The entries in the table are the transverse speed of sound, Poisson's ratio and formation energy of 9 crystals of space group Pm, computed with MACE-MPA-0 in MACE.

| crystal | transverse speed of sound (km/s) | Poisson's ratio | formation energy (eV/atom) |
|---|---|---|---|
| ZnCdSn2O4 | 1.6 | 0.368 | -1.29 |
| Mg4CdPdAs4 | 1.7 | 0.389 | -0.43 |
| TiNiPt2Si4 | 2.6 | 0.337 | -0.58 |
| Zr3HfS8 | 2.7 | 0.297 | -1.49 |
| HfCoNi2Si4 | 2.7 | 0.326 | -0.47 |
| Ta4NbCr3C4 | 2.9 | 0.322 | -0.37 |
| AlGa2As2P | 3.0 | 0.287 | -0.43 |
| Mg3CdO4 | 3.0 | 0.338 | -2.34 |
| NbVCN | 4.0 | 0.347 | -0.56 |

No clear trend links the Poisson's ratio to the formation energy among the entries listed. Although the Poisson's ratio is almost equal for TiNiPt2Si4 (0.337) and Mg3CdO4 (0.338), the formation energy differs markedly, -0.58 eV/atom against -2.34 eV/atom.